Table of change in volume per atom and distance to the site's neighbours for arsenic-doped crystals that contain tin

So far I have finished 16 arsenic-doped crystals that contain tin. The table shows their change in volume per atom and distance to the site's neighbours, all calculated with PBEsol in VASP 6.6.1.

| crystal | crystal structure | defect | change in volume (%) | mean distance to neighbours (Å) |
|---|---|---|---|---|
| Sn2TeSe | R-3m | As-doped, cell of 28 atoms | -0.3 | 2.8943 |
| SnS2 | I4_1/amd | As-doped, cell of 24 atoms | 0.4 | 2.7163 |
| Si7Sn | P3m1 | As-doped, cell of 32 atoms | -1.4 | 2.4303 |
| Si4GeSn3 | P-43m | As-doped, cell of 32 atoms | 0.5 | 2.4923 |
| Zr10Sn7 | P-31m | As-doped, cell of 34 atoms | -1.2 | 2.6589 |
| PtSnS | P2_13 | As-doped, cell of 24 atoms | 0.8 | 2.5194 |
| GeSn2Te2Se | P3m1 | As-doped, cell of 24 atoms | -2.4 | 2.8631 |
| Li4Mg2SiSn | Cmm2 | As-doped, cell of 32 atoms | -1.5 | 3.0445 |
| SiGeSn2 | P-4m2 | As-doped, cell of 32 atoms | 1.1 | 2.7051 |
| SnTe | rock salt | As-doped, cell of 32 atoms | -2.1 | 2.9448 |
| Ge7Sn | P3m1 | As-doped, cell of 32 atoms | -0.8 | 2.5166 |
| HfSnTe2S2 | Imma | As-doped, cell of 24 atoms | -2.2 | 2.6748 |
| Si3Ge2Sn | P3m1 | As-doped, +1% biaxial strain in the (0001) plane, cell of 24 atoms | -0.5 | 2.4823 |
| Si2GeSnC2 | I-4m2 | As-doped, cell of 30 atoms | -1.7 | 1.9966 |
| Fe3Sn | Fm-3m | As-doped, cell of 32 atoms | -1.6 | 2.3956 |
| Si5GeSn2 | Cmm2 | As-doped, cell of 32 atoms | 0.5 | 2.5648 |

- The change in volume per atom ranges from -2.4 % for As-doped GeSn2Te2Se to 1.1 % for As-doped SiGeSn2.
- In this table, the distance to the site's neighbours and the change in volume per atom show no clear connection.
- As-doped SnS2 and As-doped HfSnTe2S2 have nearly the same distance to the site's neighbours (2.7163 Å and 2.6748 Å), yet their change in volume per atom differs clearly, at 0.4 % against -2.2 %.